We calculated minimum direct gap and density for 19 crystals of space group R-3 with r2SCAN+D3(BJ)-ATM in the unnamed plane-wave code, and the results are collected in the table below.

\begin{tabular}{lrr}
\hline
crystal & minimum direct gap (eV) & density (g/cm³) \\
\hline
ZnGeO3 & 3.41 & 6.302 \\
Li2TaNbO6 & 3.47 & 6.065 \\
ZrHf2Se6 & 1.41 & 6.658 \\
CaZnC2O6 & 5.72 & 3.525 \\
GaInF6 & 5.63 & 4.869 \\
Sc3InO6 & 4.70 & 4.831 \\
Al3InO6 & 4.65 & 5.125 \\
Ba2LaTaO6 & 4.31 & 7.126 \\
ZnCdC2O6 & 4.79 & 4.801 \\
TiZnO3 & 3.51 & 5.234 \\
GeSbTe3 & 0.41 & 5.811 \\
Sc6TeO12 & 4.35 & 4.564 \\
Ga3InO6 & 2.98 & 6.753 \\
MgGeO3 & 5.06 & 4.998 \\
TeSeO6 & 1.69 & 6.065 \\
RbSbF6 & 6.32 & 4.233 \\
Ba2TaBiO6 & 2.92 & 8.059 \\
CdGeO3 & 2.54 & 6.878 \\
MgSnO3 & 3.78 & 5.663 \\
\hline
\end{tabular}

Of all the crystals listed, Ba2TaBiO6 has the highest density (8.059 g/cm³) and CaZnC2O6 the lowest (3.525 g/cm³). In most cases a larger minimum direct gap goes along with a lower density. The trend breaks for Ba2LaTaO6 and GeSbTe3. With 4.31 eV against 0.41 eV, the minimum direct gap of Ba2LaTaO6 is larger, while its density of 7.126 g/cm³ is higher than the 5.811 g/cm³ of GeSbTe3. For Ba2LaTaO6 and Sc6TeO12 the minimum direct gap is almost equal (4.31 eV vs. 4.35 eV), whereas the density is clearly different (7.126 g/cm³ vs. 4.564 g/cm³). Crystals that contain tantalum (3 of them) average 7.083 g/cm³ in density, compared with 5.394 g/cm³ for the remainder.